Maximum gap near the Fermi level and change in volume per atom across point defects in crystals that contain tantalum

This table gives maximum gap near the Fermi level and change in volume per atom for 9 point defects in crystals that contain tantalum. Calculations done in VASP at the PBE level.

| crystal | crystal structure | defect | max. gap near the Fermi level (eV) | change in volume (%) |
|---|---|---|---|---|
| Ba2ScTaO6 | Amm2 | 16.7% P | 0.68 | 19.39 |
| TaNO | P2_1/c | 25% S | 1.53 | 10.64 |
| Ta3NbO10 | Cm | 10% N | 0.61 | 1.18 |
| TaSbO5 | Pm | W-doped, cell of 28 atoms | 1.10 | 1.04 |
| YTaO4 | C2/m | 16.7% Hf | 3.73 | 1.02 |
| Ba3Ta2CdO9 | P-3m1 | Hf-doped, cell of 30 atoms | 3.53 | 0.99 |
| Ta2O5 | Cmmm | 5% F | 2.30 | 0.90 |
| LiTaO3 | R-3 | 25% W | 3.57 | -0.81 |
| Y2TaNbO8 | C2 | Lu-doped, cell of 24 atoms | 3.66 | -1.18 |

The maximum gap near the Fermi level of YTaO4 with 16.7% Hf is the largest here, 3.73 eV. That of Ta3NbO10 with 10% N is the smallest, 0.61 eV. As change in volume per atom goes up, maximum gap near the Fermi level mostly goes down. A few rows do not fit. YTaO4 with 16.7% Hf and Ta2O5 with 5% F go against this. Change in volume per atom: 1.02 % for YTaO4 with 16.7% Hf, 0.90 % for Ta2O5 with 5% F. Maximum gap near the Fermi level: 3.73 eV for YTaO4 with 16.7% Hf, 2.30 eV for Ta2O5 with 5% F. So YTaO4 with 16.7% Hf has the larger change in volume per atom but the larger maximum gap near the Fermi level. Close in change in volume per atom, not in maximum gap near the Fermi level. W-doped TaSbO5: 1.04 % and 1.10 eV. YTaO4 with 16.7% Hf: 1.02 % and 3.73 eV.